The table lists the density and volume per atom of 14 crystals of space group I-42m, calculated with PBE in VASP 6.6.1. The column of mean atomic mass is taken from the formula alone.

| crystal | mean atomic mass (u) | density (g/cm³) | volume per atom (Å³) |
|---|---|---|---|
| PbO2 | 80 | 8.1 | 16.41 |
| Zr2CdSnTe4 | 115 | 6.4 | 29.86 |
| V3S | 46 | 6.1 | 12.68 |
| Ga4SbN3 | 55 | 6.0 | 15.34 |
| Cd3HgSe4 | 107 | 5.9 | 30.17 |
| Zn3BeTe4 | 89 | 5.4 | 27.75 |
| Cd3HgS4 | 83 | 5.3 | 26.13 |
| GeSb2Te4 | 118 | 4.7 | 41.93 |
| GaIn3P4 | 67 | 4.5 | 24.92 |
| Al3InN4 | 31 | 4.4 | 11.79 |
| Be3Se4 | 49 | 4.2 | 19.34 |
| Ga2GeSeS4 | 52 | 3.8 | 22.89 |
| C | 12 | 3.2 | 6.23 |
| WHCl6 | 50 | 3.2 | 25.92 |

Broadly, mean atomic mass and volume per atom rise together, so a higher mean atomic mass usually means a larger volume per atom. The trend fails for PbO2 against WHCl6. With the higher mean atomic mass (80 u against 50 u), PbO2 has the smaller volume per atom (16.41 Å³ against 25.92 Å³).

The largest volume per atom belongs to GeSb2Te4 (41.93 Å³), the smallest to C (6.23 Å³). The 3 crystals that contain tellurium have a mean volume per atom of 33.18 Å³, the others one of 19.26 Å³. With PBE, volumes usually come out slightly above measured ones, densities slightly below.